**Crystals that contain molybdenum: density and volume per atom**

The table below lists the density and volume per atom of 11 crystals that contain molybdenum, which we calculate with PET-MAD-S 1.6 in UPET. We take the mean atomic mass directly from the formula rather than from the calculations.

```
crystal                    mean atomic mass (u)  density (g/cm³)  volume per atom (Å³)
NaMoN3 (cubic perovskite)                 32.19             4.36                  12.3
TiMo (Cmme)                               71.91             7.35                  16.2
In2MoO6 (P4_2/mnm)                        46.84             6.34                  12.3
Ti5MoN6 (C2/m)                            34.94             6.06                   9.6
NaMoSO (R3m)                              41.75             5.14                  13.5
AlMoN2 (R-3m)                             37.74             6.93                   9.0
TaMoN2 (P3m1)                             76.23            10.17                  12.4
YInMoGeS8 (I-4m2)                         52.40             3.54                  24.6
W4Mo (Fmmm)                              166.26            17.35                  15.9
TiTaMo6 (P4/mmm)                         100.56            10.45                  16.0
WMo2 (CdI2 type)                         125.25            13.09                  15.9
```

The density and the mean atomic mass largely go together: a higher density usually comes with a higher mean atomic mass. Ti5MoN6 and YInMoGeS8 go against this tendency: Ti5MoN6 has the higher density (6.06 g/cm³ against 3.54 g/cm³), yet its mean atomic mass is lower (34.94 u against 52.40 u). Although the atoms of YInMoGeS8 are heavier than those of Ti5MoN6, YInMoGeS8 has the lower density. The volume per atom explains this: 24.6 Å³ for YInMoGeS8 against 9.6 Å³ for Ti5MoN6. W4Mo has the highest density in the table, 17.35 g/cm³, and YInMoGeS8 has the lowest, 3.54 g/cm³.